## The formation energy, minimum direct gap, density and volume per atom of crystals of space group P-4m2 that contain oxygen

Here are 7 crystals of space group P-4m2 that contain oxygen with their formation energy, minimum direct gap, density and volume per atom. Every value comes from an AM05 calculation run in SIESTA.

| crystal | formation energy (eV/atom) | minimum direct gap (eV) | density (g/cm³) | volume per atom (Å³) |
|---|---|---|---|---|
| Rb3K3Cu2O2 | -0.3446 | 0.2 | 2.801 | 31.6 |
| Rb3K3Ag2O2 | -0.5590 | 0.2 | 3.181 | 32.4 |
| Rb3K3Au2O2 | -0.6808 | 0.2 | 4.247 | 31.3 |
| HfSiO4 | -2.6831 | 2.1 | 7.559 | 9.9 |
| HfTiO4 | -3.2586 | 2.4 | 7.758 | 10.4 |
| HfGeO4 | -2.3740 | 0.9 | 8.273 | 10.5 |
| ZrHfO4 | -3.5295 | 4.3 | 8.350 | 11.1 |

Rb3K3Ag2O2 has the largest volume per atom in the table, at 32.4 Å³, and HfSiO4 the smallest, at 9.9 Å³. Here formation energy and volume per atom go hand in hand. Where the formation energy is higher, the volume per atom is usually larger too. Compare HfSiO4 with ZrHfO4. HfSiO4 has a higher formation energy, -2.6831 eV/atom against -3.5295 eV/atom, and still its volume per atom, at 9.9 Å³, is smaller than that of ZrHfO4, at 11.1 Å³. Keep in mind that some of these crystals exist only on paper, and calculations like these cannot show whether all of them can be made.